### Crystals of space group P6_3/mmc that contain arsenic: densities

Calculated quantities: densities. Set: 11 crystals of space group P6_3/mmc that contain arsenic. Method: PBE. Program: VASP 6.6.1. The mean atomic mass is not a calculated result. It follows directly from the chemical formula.

| crystal | density (g/cm³) | mean atomic mass (u) |
|---|---|---|
| AsP2 | 3.64 | 45.62 |
| Sc3Ga2As | 4.50 | 58.21 |
| GaAs | 5.10 | 72.32 |
| Ga2BAs3 | 5.37 | 62.50 |
| GaAsSe3 | 5.43 | 76.31 |
| As2F | 5.76 | 56.28 |
| As3P | 5.85 | 63.93 |
| GaAs3 | 5.88 | 73.62 |
| SnAs2Se | 6.23 | 86.88 |
| SnAsTe3 | 6.26 | 115.29 |
| BiAsS | 7.56 | 105.32 |

The largest value of density is found for BiAsS, the smallest for AsP2. The two values are 7.56 g/cm³ and 3.64 g/cm³. Crystals with a higher density mostly have a higher mean atomic mass as well. The tendency does not hold for As2F compared with GaAs. Although the density of As2F is higher (5.76 g/cm³ against 5.10 g/cm³), its mean atomic mass, 56.28 u, is lower than the 72.32 u of GaAs. The volume per atom is 23.6 Å³ for GaAs and 16.2 Å³ for As2F. This difference accounts for the lower density of GaAs, despite its heavier atoms, because density equals mean atomic mass over volume per atom. The density is almost equal for SnAs2Se (6.23 g/cm³) and SnAsTe3 (6.26 g/cm³). The mean atomic mass, however, differs clearly: 86.88 u against 115.29 u. With PBE, calculated volumes usually exceed measured ones slightly, which makes the densities slightly too low.